Listed below are 9 point defects in crystals that contain germanium with their maximum shift of a host atom and outward shift of the neighbours. All values were calculated with MACE-MPA-0, using MACE.

| crystal | crystal structure | defect | max. shift of a host atom (Å) | mean outward shift of neighbours (Å) |
|---|---|---|---|---|
| Si8GeSn3 | Cm | Si vacancy (site 1 of 8), cell of 35 atoms | 0.819 | -0.31 |
| Si3Ge5 | R3m | Ge vacancy (site 4 of 10), cell of 47 atoms | 0.359 | -0.20 |
| ZrGeTe4 | Cmc2_1 | Te vacancy (site 1 of 4), cell of 35 atoms | 0.678 | -0.17 |
| Ru4Si3Ge | R3 | Ru vacancy (next to 1 Ge, 6 Ru and 6 Si), cell of 31 atoms | 0.171 | -0.05 |
| ZrGeO4 | I4_1/a | Ge-on-Zr antisite, cell of 24 atoms | 0.220 | -0.05 |
| GeSn2Te2Se | P3m1 | Sn vacancy (next to 6 Te), cell of 23 atoms | 0.378 | -0.02 |
| SiGe | P3m1 | Ge-on-Si antisite (site 3 of 4), cell of 32 atoms | 0.044 | 0.04 |
| SiGeO4 | Cmmm | Si vacancy, cell of 23 atoms | 0.180 | 0.12 |
| Zr3GeO8 | I-42m | Zr-on-Ge antisite, cell of 48 atoms | 0.210 | 0.21 |

The Si vacancy in Si8GeSn3 has the largest maximum shift of a host atom in the table, at 0.819 Å, and the Ge-on-Si antisite in SiGe the smallest, at 0.044 Å. On the whole, the maximum shift of a host atom is smaller where the outward shift of the neighbours is larger. The Zr-on-Ge antisite in Zr3GeO8 and the Ru vacancy in Ru4Si3Ge are an exception. The outward shift of the neighbours of the Zr-on-Ge antisite in Zr3GeO8, 0.21 Å, exceeds that of the Ru vacancy in Ru4Si3Ge, -0.05 Å, yet the maximum shift of a host atom of the Zr-on-Ge antisite in Zr3GeO8 is larger: 0.210 Å against 0.171 Å.